The table lists mean nearest-neighbour distance and density for 8 crystals that contain phosphorus, calculated with PBEsol in Quantum ESPRESSO. Mean atomic mass is taken from the formula alone.

| crystal | mean atomic mass (u) | mean nearest-neighbour distance (Å) | density (g/cm³) |
|---|---|---|---|
| Ga2In2SbP3 (Cm) | 73.0 | 2.4706 | 4.89 |
| Ga5SbAs2P2 (I-4m2) | 68.2 | 2.4278 | 5.00 |
| ZnGeAsP (I2_12_12_1) | 61.0 | 2.3696 | 4.83 |
| Ga4AsP3 (P-4m2) | 55.8 | 2.3693 | 4.49 |
| WP (NiAs type) | 107.4 | 2.4476 | 12.54 |
| GaIn4Sb3P2 (Imm2) | 95.6 | 2.5631 | 5.44 |
| SbP (R3m) | 76.4 | 2.6445 | 5.66 |
| In6PN5 (P3m1) | 65.8 | 2.1852 | 6.51 |

SbP has the largest mean nearest-neighbour distance at 2.6445 Å. In6PN5 has the smallest mean nearest-neighbour distance at 2.1852 Å. Crystals with a larger mean nearest-neighbour distance mostly have a higher mean atomic mass, with some exceptions. Compare SbP and WP. SbP has a larger mean nearest-neighbour distance (2.6445 Å vs 2.4476 Å), but its mean atomic mass is lower: 76.4 u vs 107.4 u.